**Computed distance to the site's neighbours and change in volume per atom across point defects in crystals that contain zinc**

Set: 7 point defects in crystals that contain zinc. Quantities: distance to the site's neighbours and change in volume per atom. Source: r2SCAN calculations in VASP 6.6.1.

| crystal | crystal structure | defect | mean distance to neighbours (Å) | change in volume (%) |
|---|---|---|---|---|
| Zn2TeSe | P3m1 | 25% Al | 2.5795 | 3.3 |
| HfZn2 | cubic Laves | In-doped, cell of 24 atoms | 2.6787 | 2.2 |
| MgZnO2 | P-6m2 | 25% N | 2.0464 | 1.5 |
| InGaZnO4 | R3m | W-doped, cell of 28 atoms | 1.9912 | 3.7 |
| ZnCd3Se4 | P3m1 | 25% As | 2.6568 | -1.3 |
| Zn3CdHgS5 | R3m | 16.7% Ga | 2.3941 | 2.0 |
| Zn3Se2S | P3m1 | P-doped, cell of 24 atoms | 2.3211 | 0.0 |

The change in volume per atom and the distance to the site's neighbours show no clear relation in this table. Group 1: the 3 crystals that contain selenium, mean distance to the site's neighbours 2.5191 Å. Group 2: all others, mean distance to the site's neighbours 2.2776 Å.